I calculated the maximum atomic spin moment and gap between filled and empty levels of 13 point defects in crystals that contain chlorine with r2SCAN in VASP 6.6.1 and list the results in the table below. The geometries come from an earlier relaxation with PBE, not from the method used for the properties.

| crystal | crystal structure | defect | max. spin moment of an atom (μB) | gap between filled and empty levels (eV) |
|---|---|---|---|---|
| BaMgCl2F2 | Cm | Se-doped, cell of 24 atoms | 0.5 | 1.1 |
| LiCl | rock salt | Cl vacancy, cell of 53 atoms | 0.0 | 1.1 |
| Y4AsClO4 | P2/m | Y vacancy (site 2 of 2), cell of 29 atoms | 0.2 | 0.6 |
| Rb2CaSnCl6 | R3 | Rb vacancy (site 1 of 2), cell of 29 atoms | 0.3 | 0.5 |
| MgCdPCl | I2_12_12_1 | Cl interstitial, cell of 33 atoms | 0.2 | 0.4 |
| RbVCl3 | P6_3/mmc | 8.33% S | 2.6 | 0.4 |
| Na6BrCl5 | Cmmm | Cd-doped, cell of 24 atoms | 0.4 | 0.3 |
| RbNiCl3 | P6_3/mmc | Cl vacancy, cell of 29 atoms | 1.6 | 0.3 |
| PbICl | Pnma | S-doped, cell of 24 atoms | 0.3 | 0.0 |
| Rb3Mn2Cl7 | I4/mmm | Mn interstitial, cell of 25 atoms | 4.5 | 0.0 |
| Cs2AgBiCl6 | Fm-3m | Ti-doped, cell of 40 atoms | 0.9 | 0.0 |
| CsClO4 | F-43m | Cs vacancy, cell of 23 atoms | 0.1 | 0.0 |
| AlCl3 | – | Cd-doped, sheet, cell of 32 atoms | 0.1 | 0.0 |

The maximum atomic spin moment ranges from 0.0 μB for the Cl vacancy in LiCl to 4.5 μB for the Mn interstitial in Rb3Mn2Cl7. Within this table, the gap between filled and empty levels and the maximum atomic spin moment appear to be unrelated. Among the crystals, 4 contain rubidium. Their mean maximum atomic spin moment is 2.2 μB, compared with 0.3 μB for the others.